This table collects PET-OMat-S results for the estimated Vickers hardness, Debye temperature, elastic constant C13 and maximum zone-centre phonon frequency without LO shift of 12 crystals that contain arsenic. I performed the calculations with UPET.

```
crystal             estimated Vickers hardness (GPa)  elastic Debye temperature (K)  C13 (GPa)  max. phonon at Γ, no LO shift (cm⁻¹)
Ga3In4Sb6As (R3m)                                3.2                         207.71         21                                 228.0
In5Sb2As2P (R3m)                                 3.2                         211.15         25                                 279.5
In4As3P (P3m1)                                   4.0                         243.95         25                                 291.6
Ga3InSb2As2 (P3m1)                               4.2                         250.92         20                                 236.2
Al2InSb2As (I-4m2)                               3.9                         255.37         38                                 324.4
In2AsP (P3m1)                                    4.2                         257.05         26                                 286.3
In5As2P3 (R3m)                                   4.4                         266.61         28                                 307.6
Ga5As4P (I-4)                                    6.1                         332.73         44                                 332.2
Ga3InAsN3 (P3m1)                                 7.9                         397.14         67                                 583.5
Al7As3P4 (R3m)                                   6.5                         456.11         38                                 452.1
B5Sb3As2 (R3m)                                  13.4                         507.51         37                                 669.2
GaB5As3P3 (P3m1)                                13.2                         611.50         62                                 749.9
```

The elastic constant C13 ranges from 20 GPa for Ga3InSb2As2 to 67 GPa for Ga3InAsN3. A higher maximum zone-centre phonon frequency without LO shift mostly goes along with a higher elastic constant C13 in this set.

Compare B5Sb3As2 and Ga5As4P. The maximum zone-centre phonon frequency without LO shift of B5Sb3As2 is higher (669.2 cm⁻¹ against 332.2 cm⁻¹), but its elastic constant C13 is lower (37 GPa against 44 GPa), contrary to the tendency. Averaged over the 8 crystals that contain indium, the elastic constant C13 is 31 GPa. The remaining crystals average 45 GPa.